For 10 crystals that contain nickel, the density and mean nearest-neighbour distance listed here were obtained from calculations with MACE-MPA-0, carried out in MACE 0.3.16.

```json
[
  {"crystal": "ThInNi (P-62m)", "density (g/cm³)": 10.35, "mean nearest-neighbour distance (Å)": 2.86},
  {"crystal": "FeNi2Pt3 (Pmmm)", "density (g/cm³)": 15.41, "mean nearest-neighbour distance (Å)": 2.65},
  {"crystal": "Ni2Pd (Immm)", "density (g/cm³)": 9.88, "mean nearest-neighbour distance (Å)": 2.56},
  {"crystal": "HfNiGe (half-Heusler)", "density (g/cm³)": 10.24, "mean nearest-neighbour distance (Å)": 2.54},
  {"crystal": "Mn2ZnNi3 (P4/mmm)", "density (g/cm³)": 7.83, "mean nearest-neighbour distance (Å)": 2.52},
  {"crystal": "Fe9Ni2Pt (P4/mmm)", "density (g/cm³)": 9.22, "mean nearest-neighbour distance (Å)": 2.50},
  {"crystal": "Co2NiPtSi2Ge2 (I4mm)", "density (g/cm³)": 9.08, "mean nearest-neighbour distance (Å)": 2.42},
  {"crystal": "Ni3PdSiGe (Pmma)", "density (g/cm³)": 8.45, "mean nearest-neighbour distance (Å)": 2.39},
  {"crystal": "Ni2SiGe (Pmn2_1)", "density (g/cm³)": 7.05, "mean nearest-neighbour distance (Å)": 2.32},
  {"crystal": "NiC (Cmcm)", "density (g/cm³)": 7.26, "mean nearest-neighbour distance (Å)": 1.70}
]
```

A tendency is apparent: the density is mostly higher in those crystals where the mean nearest-neighbour distance is larger. The tendency does not hold for Mn2ZnNi3 and Co2NiPtSi2Ge2. With a mean nearest-neighbour distance of 2.52 Å, Mn2ZnNi3 lies above Co2NiPtSi2Ge2 at 2.42 Å, yet the density of Mn2ZnNi3 is lower, with 7.83 g/cm³ against 9.08 g/cm³. Of the crystals in the table, FeNi2Pt3 has the highest density, at 15.41 g/cm³, and Ni2SiGe the lowest, at 7.05 g/cm³. The 3 crystals that contain platinum have a mean density of 11.24 g/cm³, while the remaining crystals have a mean of 8.72 g/cm³.